**Calculated gap between filled and empty levels and maximum atomic spin moment of point defects in crystals that contain oxygen**

Listed below are the gap between filled and empty levels and maximum atomic spin moment of 18 point defects in crystals that contain oxygen, each computed at the mBJ level with VASP. Prior to these calculations, the structures were relaxed with PBEsol.

| crystal | crystal structure | defect | gap between filled and empty levels (eV) | max. spin moment of an atom (μB) |
|---|---|---|---|---|
| MgSO4 | Pnma | 6.25% N | 4.70 | 0.6 |
| AlGaO3 | R32 | 25% Ge | 0.29 | 0.5 |
| LiMnO2 | Pmmn | Sn-doped, cell of 32 atoms | 0.00 | 3.8 |
| GeSnO4 | Pmn2_1 | Sn vacancy, cell of 23 atoms | 1.07 | 0.8 |
| ZrHfO4 | P2_1 | 12.5% N | 3.03 | 0.6 |
| Ca3P2O8 | R-3m | Ca vacancy (10-fold site), cell of 51 atoms | 0.00 | 0.5 |
| Al3InO6 | Cm | 8.33% N | 2.28 | 0.6 |
| ZrO2 | P4_2/nmc | Nb-doped, cell of 24 atoms | 0.94 | 0.9 |
| Al2GaInO6 | Cm | Al vacancy (6-fold site), cell of 29 atoms | 1.87 | 0.8 |
| Na3SbO3 | I-43m | Li interstitial, cell of 29 atoms | 0.70 | 0.0 |
| CsHSO4 | P2_1/c | F-doped, cell of 28 atoms | 4.98 | 0.3 |
| Si2GeO6 | C2 | 16.7% N | 4.51 | 0.6 |
| FeBO3 | R-3c | In-doped, cell of 40 atoms | 2.40 | 4.2 |
| Sr2NiWO6 | I4/m | V-doped, cell of 40 atoms | 0.00 | 1.7 |
| HfSnO4 | Cmmm | 6.25% N, −0.8% biaxial strain in the (010) plane | 3.77 | 0.6 |
| ZrGePb2O6 | I4mm | 16.7% N | 0.00 | 0.7 |
| AlCuO2 | R-3m | Cd-doped, cell of 28 atoms | 0.00 | 0.2 |
| GeC3O8 | C2 | 12.5% N | 4.17 | 0.7 |

Within this table, the maximum atomic spin moment could not be predicted from the gap between filled and empty levels. The largest maximum atomic spin moment in the set belonged to In-doped FeBO3, at 4.2 μB, while the Li interstitial in Na3SbO3 had the smallest maximum atomic spin moment, at 0.0 μB.